# Change in volume per atom and distance to the site's neighbours of point defects in crystals that contain palladium

What the table holds is the change in volume per atom and distance to the site's neighbours of 11 point defects in crystals that contain palladium, and every value comes from a PBE calculation run in Quantum ESPRESSO 7.5.

| crystal | crystal structure | defect | change in volume (%) | mean distance to neighbours (Å) |
|---|---|---|---|---|
| PdS | P4_2/m | P-doped, cell of 32 atoms | 0.03 | 2.32 |
| K2PdCl6 | Fm-3m | Se-doped, cell of 36 atoms | −0.54 | 2.50 |
| LaPd2Ge2 | Fmmm | 25% Al, +1.6% biaxial strain in the (110) plane | −0.36 | 2.54 |
| LaPd2Si2 | I4/mmm | 25% Al, +1.5% biaxial strain in the (001) plane | 1.26 | 2.55 |
| PdPtRu2Si4 | Pm | 25% Zn | 3.92 | 2.65 |
| Pd2Si | P-62m | 16.7% Ge | 1.21 | 2.67 |
| Li2AlPd | F-43m | Hg-doped, cell of 32 atoms | 1.90 | 2.74 |
| FePd3 | Cu3Au type | 25% Mn | 0.50 | 2.77 |
| Pd | fcc | 12.5% Ag | 1.56 | 2.81 |
| PdPt | P4/mmm | 25% Pb, −0.5% biaxial strain in the (001) plane | 4.42 | 2.83 |
| PdSe2 | Pa-3 | I-doped, cell of 24 atoms | 1.70 | 2.84 |

Nothing in the table has a change in volume per atom above that of PdPt with 25% Pb, 4.42 %, or below that of Se-doped K2PdCl6, −0.54 %. As a rough rule in this table, a larger distance to the site's neighbours goes along with a larger change in volume per atom, with some exceptions. One exception is FePd3 with 25% Mn against PdPtRu2Si4 with 25% Zn: FePd3 with 25% Mn has the larger distance to the site's neighbours (2.77 Å against 2.65 Å), yet its change in volume per atom is smaller, 0.50 % against 3.92 %. Next, Pd with 12.5% Ag and Hg-doped Li2AlPd give us one more exception. Even though Pd with 12.5% Ag has the larger distance to the site's neighbours (2.81 Å, compared with 2.74 Å for Hg-doped Li2AlPd), the change in volume per atom of Pd with 12.5% Ag is smaller, at 1.56 % against 1.90 %. Look at Pd with 12.5% Ag and PdPt with 25% Pb. Their distance to the site's neighbours is nearly the same (2.81 Å, 2.83 Å), but the change in volume per atom is not: 1.56 % for Pd with 12.5% Ag, 4.42 % for PdPt with 25% Pb.